Density, formation energy and mean nearest-neighbour distance for a set of crystals of space group Pm-3n

The following table gathers 10 crystals of space group Pm-3n, together with their density, formation energy and mean nearest-neighbour distance as calculated at the MACE-MPA-0 level in MACE 0.3.16.

```json
[
  {"crystal": "Al3Sn", "density (g/cm³)": 4.1, "formation energy (eV/atom)": 0.2102, "mean nearest-neighbour distance (Å)": 2.7939},
  {"crystal": "RuW3", "density (g/cm³)": 17.9, "formation energy (eV/atom)": 0.0666, "mean nearest-neighbour distance (Å)": 2.5445},
  {"crystal": "Mo3Sn", "density (g/cm³)": 10.2, "formation energy (eV/atom)": 0.0444, "mean nearest-neighbour distance (Å)": 2.6273},
  {"crystal": "PtW3", "density (g/cm³)": 20.0, "formation energy (eV/atom)": -0.0461, "mean nearest-neighbour distance (Å)": 2.5677},
  {"crystal": "Nb3Au", "density (g/cm³)": 11.1, "formation energy (eV/atom)": -0.0991, "mean nearest-neighbour distance (Å)": 2.6883},
  {"crystal": "Ti3In", "density (g/cm³)": 5.9, "formation energy (eV/atom)": -0.1270, "mean nearest-neighbour distance (Å)": 2.7066},
  {"crystal": "GaMo3", "density (g/cm³)": 9.7, "formation energy (eV/atom)": -0.1724, "mean nearest-neighbour distance (Å)": 2.5591},
  {"crystal": "Nb3Ge", "density (g/cm³)": 8.5, "formation energy (eV/atom)": -0.3146, "mean nearest-neighbour distance (Å)": 2.6509},
  {"crystal": "Nb3Ir", "density (g/cm³)": 11.3, "formation energy (eV/atom)": -0.4228, "mean nearest-neighbour distance (Å)": 2.6661},
  {"crystal": "SrPt3O4", "density (g/cm³)": 11.8, "formation energy (eV/atom)": -1.1492, "mean nearest-neighbour distance (Å)": 2.1507}
]
```

There is a general tendency in the table for the density to decrease as the mean nearest-neighbour distance increases. Contrary to this tendency, Nb3Ir has a larger mean nearest-neighbour distance than GaMo3 (2.6661 Å against 2.5591 Å), while its density is higher (11.3 g/cm³ against 9.7 g/cm³).